In the table, 9 crystals of four elements are listed together with their maximum atomic spin moment, density of states near the Fermi level and degree of spin polarisation near the Fermi level, obtained from LDA calculations performed in FLEUR. The crystal structures used here had previously been relaxed with rev-vdW-DF2. The column of mean atomic mass is given for reference and follows from the formula alone.

| crystal | structure | mean atomic mass (u) | max. spin moment of an atom (μB) | DOS within 0.2 eV of the Fermi level (states/eV per atom) | degree of spin polarisation (%) |
|---|---|---|---|---|---|
| Cr2BiIBr2 | Pmm2 | 99.9 | 3.172 | 0.50 | 83 |
| Cr2PIBr2 | Pmm2 | 70.3 | 3.027 | 0.34 | 97 |
| NbCrSe2S2 | P2/m | 61.2 | 2.084 | 0.51 | 14 |
| VGe2SbTe5 | P3m1 | 106.2 | 2.038 | 0.46 | 93 |
| TaFeTe2S2 | P-6m2 | 92.7 | 1.363 | 1.12 | 10 |
| FeSbTe2S2 | P-6m2 | 82.8 | 1.254 | 0.68 | 10 |
| Ti2VSe4S2 | P3m1 | 58.5 | 0.689 | 0.44 | 7 |
| PdReSe2S2 | P3m1 | 85.8 | 0.566 | 0.68 | 49 |
| ZrPtMoSe6 | R3 | 95.1 | 0.536 | 0.78 | 5 |

- The smallest maximum atomic spin moment was calculated for ZrPtMoSe6, 0.536 μB, whereas Cr2BiIBr2 reaches the largest maximum atomic spin moment in the set, 3.172 μB.
- In general, the degree of spin polarisation near the Fermi level is higher where the maximum atomic spin moment is larger.
- Compare TaFeTe2S2 and PdReSe2S2: the maximum atomic spin moment is larger for TaFeTe2S2 (1.363 μB against 0.566 μB), whereas the degree of spin polarisation near the Fermi level of TaFeTe2S2 is lower (10 % against 49 %). This does not follow the tendency.
- Separating the 3 crystals that contain chromium from the others gives mean maximum atomic spin moments of 2.761 μB and 1.074 μB, respectively.

Whether each of these crystals can be synthesised is not established by such calculations. Some are known only as hypothetical structures.